## Crystals that contain zinc: volumes per atom

For 7 crystals that contain zinc, the volumes per atom were calculated with r2SCAN, using GPAW. The results are collected in the table that follows. The mean atomic mass in the table is not a result of the calculations. It follows directly from the chemical formula.

```
crystal      structure  mean atomic mass (u)  volume per atom (Å³)
ZnCd3O4           Cmmm                  58.3                  12.3
TiZn3       Cu3Au type                  61.0                  14.6
Sr3ZnO4           Cmmm                  49.0                  15.6
Zn2SeS            P3m1                  60.4                  21.0
KZn4As3         P4/mmm                  65.7                  21.7
ZnCu2GeTe4       I-42m                  96.9                  27.1
CaZnCdSe3         P3m1                  75.8                  28.6
```

A larger volume per atom usually goes along with a higher mean atomic mass, although the pattern is not strict. The tendency does not hold everywhere. For Sr3ZnO4, the volume per atom is 15.6 Å³, above the 12.3 Å³ of ZnCd3O4, but the mean atomic mass of Sr3ZnO4, 49.0 u, is lower than that of ZnCd3O4, 58.3 u. The volume per atom ranges from 12.3 Å³ for ZnCd3O4 to 28.6 Å³ for CaZnCdSe3.